**The band gap, volume per atom and density of crystals of space group C222 from calculation**

Listed in the table are the band gap, volume per atom and density of 16 crystals of space group C222, computed with LDA using the GPAW code. Unlike the other columns, the mean atomic mass needs no calculation of this kind, since it is fixed by the formula.

```
crystal       mean atomic mass (u)  band gap (eV)  volume per atom (Å³)  density (g/cm³)
W2MoSi6                      70.24            0.0                 13.09              8.9
Ta4Al11Pt                    75.98            0.0                 15.24              8.3
HfTi3Si8                     45.56            0.0                 14.07              5.4
Ta4Al11Ni                    67.46            0.0                 14.98              7.5
Sr3LaSi8                     52.20            0.0                 21.34              4.1
Nb8C3N3                      58.66            0.0                 11.73              8.3
AlGa5Sb4As2                  84.37            0.2                 25.92              5.4
Zn5CdTe6                    100.41            0.4                 24.84              6.7
Al3Ga3Sb4As2                 77.25            0.6                 26.03              4.9
Mg3Te2Se                     67.85            1.2                 26.30              4.3
ZrHfTi2O8                    41.12            2.3                 12.35              5.5
Ti2GeO6                      29.37            3.8                 18.46              2.6
Zr3HfO8                      48.35            4.0                 13.68              5.9
TiSi2O6                      22.23            4.3                 15.51              2.4
HfSi2O6                      36.74            4.8                 16.77              3.6
Si2CO6                       18.24            5.8                 11.47              2.6
```

Taking the mean band gap of the 6 crystals that contain oxygen gives 4.2 eV, and the same mean for all the others gives 0.2 eV. A larger band gap and a lower density tend to go together in these crystals, even if not every crystal fits the pattern.

Not every pair follows this pattern. Compare Zr3HfO8 and Sr3LaSi8: Zr3HfO8 has the larger band gap, 4.0 eV to 0.0 eV, and still its density, 5.9 g/cm³, is higher than the 4.1 g/cm³ of Sr3LaSi8. We see a further exception when Zn5CdTe6 is compared with HfTi3Si8. Here Zn5CdTe6 has the larger band gap, 0.4 eV against 0.0 eV for HfTi3Si8. Its density, however, is higher: 6.7 g/cm³ for Zn5CdTe6 and 5.4 g/cm³ for HfTi3Si8.